Using VASP with mBJ, the band gaps were calculated for 10 crystals of space group P-4m2, and the table below presents them side by side. It should be kept in mind that the geometries come from a prior relaxation with PBEsol. The column for mean atomic mass stands apart from the rest, because it is determined by the formula rather than obtained from the calculations.

| crystal | mean atomic mass (u) | band gap (eV) |
|---|---|---|
| Li2MgZnAs2 | 42.23 | 1.9 |
| Al2SbAs | 62.66 | 1.4 |
| Li4Ti2SiGeO10 | 21.34 | 4.8 |
| Li4Zr2SiGeO10 | 26.16 | 5.8 |
| Li4Hf2SiGeO10 | 35.86 | 6.6 |
| AlInAs2 | 72.91 | 1.6 |
| HgCdSe2 | 117.74 | 0.9 |
| Zr3HfO8 | 48.35 | 5.2 |
| In2AsP | 83.88 | 1.1 |
| AlGaIn2Sb4 | 101.67 | 0.8 |

Li4Hf2SiGeO10 stands out with a band gap of 6.6 eV, the largest in the table, while the band gap of AlGaIn2Sb4, at 0.8 eV, is the smallest. A general trend links the two properties, in that a higher mean atomic mass usually comes with a smaller band gap. Li4Hf2SiGeO10 and Li4Ti2SiGeO10 run against this tendency. Li4Hf2SiGeO10 has the higher mean atomic mass (35.86 u against 21.34 u), while its band gap of 6.6 eV is larger than the 4.8 eV of Li4Ti2SiGeO10.